Change in volume per atom, substitution energy and distance to the site's neighbours in a set of sodium-doped crystals

The table lists 16 sodium-doped crystals with their change in volume per atom, substitution energy and distance to the site's neighbours, calculated with PBEsol in the unnamed code.

| crystal | crystal structure | defect | change in volume (%) | substitution energy (eV) | mean distance to neighbours (Å) |
|---|---|---|---|---|---|
| GaCuHg2Se4 | I-42m | Na-doped, cell of 32 atoms | 0.09 | -0.803 | 2.72 |
| Cu2HgSnTe4 | I-42m | Na-doped, cell of 32 atoms | 0.45 | -0.577 | 2.92 |
| KHg2 | Imma | Na-doped, cell of 24 atoms | -2.00 | 0.137 | 3.70 |
| KNbO3 | Amm2 | Na-doped, cell of 30 atoms | -0.64 | 0.306 | 2.82 |
| LiZn3CdPt3 | P-4m2 | Na-doped, cell of 32 atoms | 1.21 | 1.384 | 2.76 |
| SnS2 | Fd-3m | Na-doped, cell of 24 atoms | 4.37 | 1.467 | 3.03 |
| InAs | zinc blende | Na-doped, cell of 32 atoms | 0.64 | 1.763 | 2.75 |
| Zr2Hf3Sn | Pmm2 | Na-doped, cell of 24 atoms | -0.03 | 2.037 | 3.14 |
| CaPd5 | P6/mmm | Na-doped, +1.6% biaxial strain in the (0001) plane, cell of 36 atoms | -0.13 | 2.388 | 3.33 |
| Sc2C | CdI2 type | Na-doped, cell of 27 atoms | 1.40 | 2.530 | 2.55 |
| W | bcc | Na-doped, cell of 32 atoms | 0.18 | 3.775 | 2.77 |
| Sr3V2O8 | R-3m | Na-doped, cell of 26 atoms | -0.43 | 5.215 | 2.72 |
| HfC | rock salt | Na-doped, cell of 32 atoms | 0.68 | 7.323 | 2.41 |
| TiO2 | I4_1/amd | Na-doped, cell of 54 atoms | 3.10 | 9.258 | 2.28 |
| HfO2 | P2_1/c | Na-doped, cell of 24 atoms | 2.51 | 11.869 | 2.33 |
| Ta2O5 | C2/c | Na-doped, cell of 28 atoms | 4.42 | 13.041 | 2.25 |

The substitution energy ranges from -0.803 eV for Na-doped GaCuHg2Se4 to 13.041 eV for Na-doped Ta2O5. A higher substitution energy tends to go with a smaller distance to the site's neighbours in this table. For Na-doped CaPd5 and Na-doped GaCuHg2Se4, the substitution energy is 2.388 eV and -0.803 eV, and the distance to the site's neighbours is 3.33 Å and 2.72 Å. Here the crystal with the higher substitution energy has the larger distance to the site's neighbours, against the tendency. A mean substitution energy of 7.938 eV holds for the 5 crystals that contain oxygen, against 1.948 eV for the rest. Defect energies are given for neutral defects, with atoms exchanged with the pure elements.